Results for crystals of four elements: densities of states near the Fermi level

Calculations with r2SCAN in VASP 6.6.1 provided the densities of states near the Fermi level of 10 crystals of four elements, which are listed in the table below. All calculations start from structures relaxed beforehand with PBEsol. The mean atomic mass requires no calculation, since it is determined by the formula alone.

```
crystal     structure  mean atomic mass (u)  DOS within 0.2 eV of the Fermi level (states/eV per atom)
MnFeCo3Ni3       R-3m                  58.0                                                       0.64
CoNi3SiGe        P3m1                  56.0                                                       0.56
Ba2CdOsC6       Fm-3m                  64.9                                                       0.54
SrMoSO2        P4/mmm                  49.5                                                       0.48
LuNi2B2C       I4/mmm                  54.3                                                       0.47
Al2InAuP4        Pmm2                  61.2                                                       0.34
Ag4SiGeSb4       Amm2                 101.9                                                       0.31
TiTaSi2Ge2         C2                  71.7                                                       0.27
Nb2Al2CN3        Cmmm                  36.7                                                       0.24
Ti2SnCN2         P3m1                  42.4                                                       0.24
```

The mean atomic mass and the density of states near the Fermi level show no clear relation in this table. Of the crystals in the table, 3 contain nickel. Their mean density of states near the Fermi level is 0.56 states/eV per atom, against 0.35 states/eV per atom for the others.

Not all of these crystals are necessarily accessible in practice. The calculations do not address this, and some exist only on paper.